Below are 8 crystals of space group P31m that contain phosphorus with their lattice parameter c and Poisson's ratio. All values come from r2SCAN calculations run in the unnamed plane-wave code.

```json
[
  {"crystal": "Al3In3SbAs3P2", "c (Å)": 6.858, "Poisson's ratio": 0.2758},
  {"crystal": "AlGa2In3As3P3", "c (Å)": 6.758, "Poisson's ratio": 0.2677},
  {"crystal": "GaIn5P6", "c (Å)": 6.758, "Poisson's ratio": 0.2788},
  {"crystal": "AlGa2In3P6", "c (Å)": 6.621, "Poisson's ratio": 0.2678},
  {"crystal": "Al5InP6", "c (Å)": 6.432, "Poisson's ratio": 0.2697},
  {"crystal": "Al3Ga2InP6", "c (Å)": 6.422, "Poisson's ratio": 0.2600},
  {"crystal": "Ga6P5N", "c (Å)": 6.138, "Poisson's ratio": 0.2379},
  {"crystal": "Ga6PN5", "c (Å)": 5.368, "Poisson's ratio": 0.2558}
]
```

The Poisson's ratio is highest for GaIn5P6 and lowest for Ga6P5N, with values of 0.2788 and 0.2379. Sorting by Poisson's ratio roughly sorts by lattice parameter c too: a higher Poisson's ratio mostly goes with a larger lattice parameter c. Al5InP6 and AlGa2In3As3P3 break the pattern. Al5InP6 has the higher Poisson's ratio, 0.2697 to 0.2677, but its lattice parameter c is smaller, 6.432 Å to 6.758 Å.

Calculations of this kind do not show whether all of these crystals can be made. Some exist only on paper.